We calculated the maximum atomic spin moment and density of states near the Fermi level of 9 films with (001) faces that contain ruthenium with PBEsol. The runs were done in GPAW 26.7.0. The table shows the results.

| crystal | crystal structure | film | max. spin moment of an atom (μB) | DOS within 0.2 eV of the Fermi level (states/eV per atom) |
|---|---|---|---|---|
| FeCo2Ru(001) | – | 8 Å, Ru at the surface | 2.646 | 1.15 |
| FeCoRu(001) | – | 12 Å, Ru at the surface | 2.404 | 1.44 |
| Al2CoRu2(001) | – | 14 Å, Co at the surface | 1.774 | 0.75 |
| CoNi2CuRu(001) | – | 12 Å, Ru at the surface | 1.701 | 1.28 |
| AlCoRu(001) | Cmcm | 10.6 Å | 1.592 | 1.07 |
| CoRuSiGe(001) | P2_1 | 14.1 Å | 0.832 | 0.66 |
| AlNiRu(001) | Cmcm | 3.8 Å | 0.751 | 1.16 |
| TiAl2Ru2(001) | – | 14 Å, Ti at the surface | 0.174 | 0.61 |
| CoRuSi2(001) | P2_1 | 9.1 Å | 0.000 | 0.47 |

Crystals with a larger maximum atomic spin moment mostly have a higher density of states near the Fermi level. The tendency does not hold for Al2CoRu2(001) and AlNiRu(001). The maximum atomic spin moment of Al2CoRu2(001) is larger (1.774 μB, against 0.751 μB for AlNiRu(001)). Its density of states near the Fermi level is lower (0.75 states/eV per atom, against 1.16 states/eV per atom). A further exception is FeCo2Ru(001) compared with CoNi2CuRu(001). The maximum atomic spin moment of FeCo2Ru(001) is larger, 2.646 μB compared with 1.701 μB. Yet its density of states near the Fermi level, 1.15 states/eV per atom, is lower than the 1.28 states/eV per atom of CoNi2CuRu(001). The density of states near the Fermi level is highest for FeCoRu(001) (1.44 states/eV per atom) and lowest for CoRuSi2(001) (0.47 states/eV per atom).